# Shear modulus, bulk modulus and volume per atom for a set of crystals of space group Fmmm

The table below lists the shear modulus, bulk modulus and volume per atom of 14 crystals of space group Fmmm, as calculated with SevenNet-l3i5 in SevenNet. The column of mean atomic masses is derived from the formulas and not from the calculations.

<table>
<tr><th>crystal</th><th>shear modulus (GPa)</th><th>mean atomic mass (u)</th><th>bulk modulus (GPa)</th><th>volume per atom (Å³)</th></tr>
<tr><td>Si6GeSnO16</td><td>157</td><td>25.7</td><td>265.88</td><td>8.79</td></tr>
<tr><td>CoNiB</td><td>96</td><td>42.8</td><td>244.84</td><td>8.75</td></tr>
<tr><td>NbReB</td><td>85</td><td>96.6</td><td>315.08</td><td>12.68</td></tr>
<tr><td>VMo2Si6</td><td>85</td><td>45.7</td><td>201.12</td><td>13.38</td></tr>
<tr><td>Ta2VSi6</td><td>78</td><td>64.6</td><td>233.37</td><td>14.13</td></tr>
<tr><td>TaW6</td><td>78</td><td>183.4</td><td>292.53</td><td>16.44</td></tr>
<tr><td>Zr2Hf2Ni7Ge6</td><td>59</td><td>81.5</td><td>162.31</td><td>14.25</td></tr>
<tr><td>Al6NiRh3IrRu</td><td>56</td><td>68.6</td><td>195.75</td><td>13.37</td></tr>
<tr><td>FePd2Pt</td><td>50</td><td>115.9</td><td>201.62</td><td>14.56</td></tr>
<tr><td>Al2Cl3F3</td><td>46</td><td>27.2</td><td>72.84</td><td>17.59</td></tr>
<tr><td>Fe2PdPt5</td><td>43</td><td>149.2</td><td>232.40</td><td>14.82</td></tr>
<tr><td>Ti2VSi6</td><td>38</td><td>35.0</td><td>138.62</td><td>13.69</td></tr>
<tr><td>MnCu3O4</td><td>22</td><td>38.7</td><td>128.56</td><td>11.62</td></tr>
<tr><td>Ca2ZnGe</td><td>18</td><td>54.5</td><td>39.04</td><td>23.95</td></tr>
</table>

- The shear modulus ranges from 18 GPa for Ca2ZnGe to 157 GPa for Si6GeSnO16.
- On the whole, crystals with a higher bulk modulus also have a higher shear modulus.
- One exception is Fe2PdPt5. Its bulk modulus of 232.40 GPa exceeds the 162.31 GPa of Zr2Hf2Ni7Ge6, while its shear modulus, at 43 GPa, is lower than that of Zr2Hf2Ni7Ge6, at 59 GPa.